Table of distance to the site's neighbours and change in volume per atom for point defects in crystals that contain molybdenum

Below are the distance to the site's neighbours and change in volume per atom for 13 point defects in crystals that contain molybdenum. All values come from PET-OMat-S calculations that I ran in UPET 0.3.1.

| crystal | crystal structure | defect | mean distance to neighbours (Å) | change in volume (%) |
|---|---|---|---|---|
| Nb2WMo | Pmm2 | 25% Pb | 3.067 | 3.676 |
| TiMo3 | Pm-3n | Ta-doped, cell of 32 atoms | 2.946 | 0.567 |
| PtMo3 | Pm-3n | Nb-doped, cell of 32 atoms | 2.932 | 0.517 |
| Mo5Si3 | P6_3/mcm | Cr-doped, cell of 32 atoms | 2.915 | −0.376 |
| Ru5Mo3 | Pmm2 | Pb-doped, +3% biaxial strain in the (001) plane, cell of 32 atoms | 2.884 | 0.609 |
| NbAl10Mo | R-3 | 10% Zn | 2.828 | 0.154 |
| RhMo | R-3m | Pt-doped, −1% biaxial strain in the (0001) plane, cell of 32 atoms | 2.746 | 0.206 |
| WMo2 | C2/m | Mn-doped, cell of 36 atoms | 2.723 | −0.701 |
| TaMo2C3 | P-6m2 | 16.7% S | 2.495 | 5.703 |
| Co4WMo | F-43m | 25% Mn | 2.330 | 1.480 |
| HfMoCN | P3m1 | 11.1% Sn | 2.323 | 1.607 |
| MoN | P6_3mc | 12.5% W | 2.174 | 0.109 |
| MoSiC2 | P-4m2 | Ga-doped, cell of 32 atoms | 2.082 | −0.091 |

Nb2WMo with 25% Pb has the largest distance to the site's neighbours in the table, at 3.067 Å, and Ga-doped MoSiC2 the smallest distance to the site's neighbours, at 2.082 Å. There is no consistent pattern linking change in volume per atom to distance to the site's neighbours among these entries.